The table gives ionisation energy, electron affinity and minimum direct gap for 6 films with (10-10) faces, calculated with r2SCAN in VASP 6.6.1. Relaxation of the structures was done earlier, with PBE.

| crystal | crystal structure | film | ionisation energy (eV) | electron affinity (eV) | minimum direct gap (eV) |
|---|---|---|---|---|---|
| C(10-10) | P6_3/mmc | 17.4 Å, H-capped | 2.9 | 0.508 | 2.34 |
| Sc2InN3(10-10) | P-3m1 | 8.5 Å | 3.8 | 3.360 | 0.46 |
| SiC(10-10) | wurtzite | 10.7 Å, H-capped | 5.1 | 1.983 | 3.45 |
| MgTe(10-10) | wurtzite | 16.0 Å | 6.1 | 3.129 | 2.98 |
| K2PtF6(10-10) | P-3m1 | 20.4 Å | 6.3 | 3.378 | 2.90 |
| KAlMo2O8(10-10) | P-3m1 | 9.7 Å | 6.5 | 5.841 | 0.83 |

At the ends of the ionisation energy range stand C(10-10), with 2.9 eV, and KAlMo2O8(10-10), with 6.5 eV. A higher ionisation energy tends to go with a larger electron affinity, though not without exceptions. SiC(10-10) and Sc2InN3(10-10) go against this tendency. The ionisation energy of SiC(10-10) is 5.1 eV and that of Sc2InN3(10-10) is 3.8 eV, but the electron affinity of SiC(10-10), 1.983 eV, is smaller than that of Sc2InN3(10-10), 3.360 eV.